Calculations with PBEsol in VASP give the density and lattice parameter a of the 12 crystals of space group P6/mmm that contain copper shown in the table. The column for mean atomic mass reflects the formula alone, not the calculations.

| crystal | mean atomic mass (u) | density (g/cm³) | a (Å) |
|---|---|---|---|
| LaCu3Pt2 | 120 | 12.12 | 5.1943 |
| LuCu5 | 82 | 9.74 | 4.9145 |
| LaCu5 | 76 | 8.32 | 5.1032 |
| LiCu2 | 45 | 6.07 | 4.1725 |
| SrZn3Cu2 | 68 | 6.73 | 5.3775 |
| CaCu5 | 60 | 6.81 | 5.0309 |
| InCu2 | 81 | 9.14 | 4.2688 |
| LiCu5 | 54 | 6.73 | 4.8026 |
| LaCu2 | 89 | 7.45 | 4.2792 |
| Ni3CuSn2 | 80 | 8.42 | 5.0727 |
| GdCu5 | 79 | 9.10 | 4.9821 |
| Cu2Mo | 74 | 9.78 | 4.1930 |

Of the crystals listed, LaCu3Pt2 has the highest density (12.12 g/cm³) and LiCu2 the lowest density (6.07 g/cm³). The mean atomic mass broadly follows the density: crystals whose density is higher mostly have a higher mean atomic mass.

Although the density of Cu2Mo is higher than that of LaCu2 (9.78 g/cm³ against 7.45 g/cm³), its mean atomic mass is lower (74 u against 89 u). The lower density of LaCu2 compared with Cu2Mo comes from its larger volume per atom, 19.77 Å³ against 12.63 Å³, which outweighs the greater mass of its atoms.